# Computed density of states near the Fermi level, maximum atomic spin moment and work function of films with (110) faces

For 11 films with (110) faces, the table gives density of states near the Fermi level, maximum atomic spin moment and work function. The values come from PBE calculations run in VASP. The crystal structures were relaxed beforehand with PBEsol.

```
crystal,crystal structure,film,DOS within 0.2 eV of the Fermi level (states/eV per atom),max. spin moment of an atom (μB),work function (eV)
NbVO4(110),I4_1md,9.4 Å,0.396,1.77,5.31
Fe5Ru2(110),–,"14 Å, Ru at the surface",1.081,2.34,5.18
FeCoNi2(110),Pmmm,6.0 Å,0.947,2.79,5.05
FeCo2Si(110),Heusler,5.9 Å,0.760,2.89,4.81
Fe(110),bcc,17.7 Å,1.035,2.49,4.81
MnCo2Si(110),Heusler,5.9 Å,0.834,3.32,4.71
Al2CoAg(110),P4/mmm,8.0 Å,0.499,0.13,4.68
NiAu2(110),–,"9 Å, Ni at the surface",1.202,0.55,4.66
CrRu2Si(110),Heusler,8.3 Å,0.890,2.20,4.65
Ti2ZnAl(110),–,"9 Å, Al at the surface",0.843,0.41,4.58
MnZn(110),CsCl type,4.2 Å,1.341,3.18,4.40
```

At the top of the range in maximum atomic spin moment stands MnCo2Si(110) with 3.32 μB. At the bottom stands Al2CoAg(110) with 0.13 μB. No clear trend links maximum atomic spin moment to density of states near the Fermi level in this set. The mean maximum atomic spin moment is 2.80 μB among the 3 crystals that contain silicon and 1.71 μB among the others.